# Mean nearest-neighbour distance and formation energy for crystals that contain nickel

For this exercise, 11 crystals that contain nickel were calculated with MACE-MPA-0 in MACE 0.3.16, and the table gives their mean nearest-neighbour distance and formation energy.

```
crystal        structure  mean nearest-neighbour distance (Å)  formation energy (eV/atom)
Co2NiPtSi2Ge2       I4mm                               2.4207                     −0.2763
Ni3N              P6_322                               1.8752                      0.0014
Al2CoNi             P2_1                               2.4041                     −0.5448
FeNi2Rh            F-43m                               2.5202                      0.0549
Ni3PdSi4              R3                               2.3716                     −0.4132
VCo2NiSi2         Pmn2_1                               2.2992                     −0.5019
Ti4Ni3Ir          P4/mmm                               2.6183                     −0.4881
Fe2Co3Ni3           Fmmm                               2.5009                     −0.0324
NiPt5Si5Ge            Pm                               2.4243                     −0.5238
Al2NiRu             P4mm                               2.5444                     −0.6818
Zr2InNi2          P4/mbm                               2.6682                     −0.5062
```

Looking down the formation energy column, the largest value belongs to FeNi2Rh (0.0549 eV/atom) and the smallest to Al2NiRu (−0.6818 eV/atom). The mean nearest-neighbour distance does not follow the formation energy in any clear way for these crystals.